None of the numbers below were measured. The formation energy, density and mean nearest-neighbour distance of these 13 crystals of space group Pm that contain nitrogen were calculated with MACE-MPA-0 in MACE. The average atomic mass comes from the chemical formula rather than from the calculations.

| crystal | formation energy (eV/atom) | density (g/cm³) | mean nearest-neighbour distance (Å) | mean atomic mass (u) |
|---|---|---|---|---|
| In3P2N | −0.05 | 5.20 | 2.35 | 70 |
| GaIn3N4 | −0.08 | 6.54 | 2.08 | 59 |
| In6As4PN | −0.13 | 5.43 | 2.49 | 86 |
| V3In3N8 | −0.26 | 4.84 | 1.88 | 44 |
| Ga6As4PN | −0.28 | 5.04 | 2.30 | 64 |
| Al6As4PN | −0.53 | 3.43 | 2.28 | 42 |
| TaNb3C2N2 | −0.59 | 9.37 | 2.22 | 64 |
| Si3Ge3N8 | −0.63 | 4.24 | 1.77 | 30 |
| ScGa2BN4 | −0.70 | 4.81 | 1.77 | 31 |
| Al2Ga2PN3 | −0.70 | 4.22 | 2.00 | 33 |
| HfSiGeN4 | −0.85 | 6.00 | 1.82 | 48 |
| Sc2GaInN4 | −0.94 | 4.87 | 2.05 | 41 |
| Sc4AlInN6 | −1.41 | 5.01 | 2.19 | 34 |

There is a clear tendency here for a higher mean atomic mass to come with a higher formation energy. Not every crystal fits. Sc2GaInN4 has a mean atomic mass of 41 u and Si3Ge3N8 one of 30 u, so the mean atomic mass of Sc2GaInN4 is higher. Yet the formation energy of Sc2GaInN4 is lower: −0.94 eV/atom against −0.63 eV/atom. The 3 crystals that contain scandium have a mean formation energy of −1.02 eV/atom, compared with −0.41 eV/atom for the rest.